Calculations with SevenNet-l3i5 in SevenNet 0.13.0 gave elastic constant C33, lattice parameter a and Young's modulus for 10 crystals of space group P4mm that contain nitrogen. The results are listed below.

```
crystal,C33 (GPa),a (Å),Young's modulus (GPa)
Ti3NbCN3,580,3.063,379.5
HfTi3CN3,470,3.078,379.7
Ti3VCN3,571,3.005,368.1
BaTaNO2,110,4.105,197.3
CaTaNO2,78,3.898,115.7
ZrTiNb2N4,269,3.127,256.5
NbCr2MoN2,227,3.023,164.7
SrMg2N2,128,3.815,54.7
SrTaNO2,121,4.017,190.2
ZrHf2TiN4,475,3.183,319.2
```

A higher elastic constant C33 mostly goes with a smaller lattice parameter a. Compare ZrHf2TiN4 and NbCr2MoN2. For ZrHf2TiN4, the elastic constant C33 is 475 GPa, for NbCr2MoN2 it is 227 GPa. So the elastic constant C33 of ZrHf2TiN4 is higher. But the lattice parameter a of ZrHf2TiN4, 3.183 Å, is larger than that of NbCr2MoN2, 3.023 Å. The lattice parameter a is largest for BaTaNO2 (4.105 Å) and smallest for Ti3VCN3 (3.005 Å).